Crystals of space group I4_1/amd: calculated net spin moment per atom and mean nearest-neighbour distance

Using Quantum ESPRESSO at the PBEsol level, we calculated the net spin moment per atom and mean nearest-neighbour distance of 8 crystals of space group I4_1/amd. The results are tabulated below.

\begin{tabular}{lrr}
\hline
crystal & net moment per atom (μB) & mean nearest-neighbour distance (Å) \\
\hline
NaMo2O4 & 0.0 & 2.083 \\
MoO2 & 0.6 & 1.996 \\
MgCr2O4 & 0.0 & 1.966 \\
MnB & 0.8 & 1.965 \\
ZnCr2O4 & 0.0 & 1.960 \\
FeB & 0.7 & 1.954 \\
Fe2PO5 & 0.0 & 1.732 \\
Cu2SiO4 & 0.3 & 1.727 \\
\hline
\end{tabular}

No clear trend links the net spin moment per atom to the mean nearest-neighbour distance across this set. In terms of mean nearest-neighbour distance, the extremes are NaMo2O4 (2.083 Å) and Cu2SiO4 (1.727 Å).